The following values of band gap and ionisation energy were obtained by calculation for 12 films with (010) faces that contain tellurium. All calculations used HSE06@PBE as implemented in GPAW 26.7.0. Structural relaxation had been carried out earlier with r2SCAN, not with the method of these calculations.

| crystal | crystal structure | film | band gap (eV) | ionisation energy (eV) |
|---|---|---|---|---|
| Mg2Zn4Te3S3(010) | Cm | 18.5 Å | 2.167 | 5.765 |
| Cd3Te2Se(010) | Imm2 | 20.2 Å | 1.535 | 5.734 |
| LaAsTe(010) | Pnma | 8.3 Å | 1.336 | 4.359 |
| Cd2HgTe2S(010) | Imm2 | 8.9 Å | 1.437 | 5.726 |
| Zn2BeTeS2(010) | Imm2 | 3.9 Å | 2.782 | 5.218 |
| MgCd2Te2Se(010) | Cm | 11.2 Å | 2.393 | 6.062 |
| ZnBeHgTe3(010) | Cm | 4.3 Å | 2.704 | 5.796 |
| Ge2TeSe(010) | Cm | 8.1 Å | 1.224 | 5.145 |
| Cd2TeSe(010) | Pmn2_1 | 8.9 Å | 2.001 | 5.935 |
| ZnCdHgTe3(010) | Imm2 | 6.7 Å | 1.870 | 5.481 |
| ZnCdTe2(010) | Cm | 4.4 Å | 2.862 | 5.847 |
| TlAgTe(010) | Pnma | 7.3 Å | 1.260 | 5.068 |

As a tendency, the crystals whose band gap is larger also show a higher ionisation energy. One departure from this concerns Zn2BeTeS2(010) and Cd2TeSe(010). Although the band gap of Zn2BeTeS2(010) is larger, at 2.782 eV against 2.001 eV, its ionisation energy is lower, at 5.218 eV against 5.935 eV.

The largest band gap in the table is that of ZnCdTe2(010), at 2.862 eV, and the smallest is that of Ge2TeSe(010), at 1.224 eV. Averaged over the 5 crystals that contain zinc, the band gap is 2.477 eV, against 1.598 eV for the remaining crystals.